Using VASP with r2SCAN, we calculated the maximum atomic spin moments of 7 crystals of space group P4/mmm. Here are the numbers. Before these calculations, all structures were relaxed with PBEsol. The mean atomic mass needs no calculation of this kind, since the formula fixes it.

```
crystal    max. spin moment of an atom (μB)  mean atomic mass (u)
Na5NiSO2                               0.81                 26.41
CrMoO6                                 1.02                 30.49
Ca2FeCuO4                              3.33                 32.94
Y2AlRuO6                               0.77                 40.19
Al3CoNi2                               0.69                 42.88
Mn2GaNiN                               2.84                 50.46
Fe2Ni3Ru                               2.92                 64.81
```

We see no clear link between the maximum atomic spin moment and the mean atomic mass for these crystals. The maximum atomic spin moment is largest for Ca2FeCuO4 (3.33 μB) and smallest for Al3CoNi2 (0.69 μB).